The table below lists the mean nearest-neighbour distance, shear modulus and bulk modulus of 10 crystals that contain palladium, all calculated with SevenNet-l3i5 in SevenNet 0.13.0.

| crystal | structure | mean nearest-neighbour distance (Å) | shear modulus (GPa) | bulk modulus (GPa) |
|---|---|---|---|---|
| CoPdSi2Ge2 | R-3m | 2.38 | 14.44 | 103.02 |
| PdPt3Ge4 | Pm | 2.51 | 25.13 | 128.85 |
| PdPtSiGe | Pmn2_1 | 2.48 | 29.17 | 135.09 |
| Zr3Al3PdRh2 | P-62m | 2.71 | 23.37 | 137.06 |
| NiPdPt4Ge3 | Pm | 2.49 | 19.00 | 162.35 |
| PdPtIr2Si4 | Pm | 2.42 | 34.91 | 165.55 |
| Ni3Pd | Cu3Au type | 2.58 | 62.49 | 185.03 |
| FePd2Pt | Fmmm | 2.69 | 49.82 | 201.62 |
| Pd3Rh5W | Imm2 | 2.70 | 71.03 | 239.36 |
| Mn3Pd | Cu3Au type | 2.56 | 64.84 | 302.60 |

There is a clear tendency here: where the bulk modulus is higher, the shear modulus is usually higher too. A departure from this is found for NiPdPt4Ge3 and PdPt3Ge4. Although the bulk modulus of NiPdPt4Ge3 is higher (162.35 GPa versus 128.85 GPa), its shear modulus is lower (19.00 GPa versus 25.13 GPa).